# Calculated formation energy and volume per atom for crystals that contain gold

The table lists the formation energy and volume per atom of 15 crystals that contain gold, calculated with r2SCAN+rVV10 in VASP.

```
crystal,formation energy (eV/atom),volume per atom (Å³)
AlAuO2 (R-3m),-2.177,11.04
YAu2 (I4/mmm),-0.936,20.62
LaAu (CsCl type),-0.839,26.41
AlGaAu2S4 (I-4),-0.616,20.71
LiAuSn (P6_3/mmc),-0.444,19.07
NbAu3 (P4/mmm),-0.135,17.30
InAu3 (Cu3Au type),-0.122,18.21
AlAuTe2 (P-3m1),-0.109,24.26
NbAu2 (I4/mmm),-0.064,17.31
GaAuTe2 (P-3m1),-0.053,24.55
CdAuSn (P6_3/mmc),0.002,21.65
TaAu2 (I4/mmm),0.028,17.19
CuAu2Sn (Heusler),0.035,17.52
InAuSb2 (P3m1),0.066,31.19
AuO2 (Fmmm),0.295,15.63
```

No clear link between the volume per atom and the formation energy appears in these data.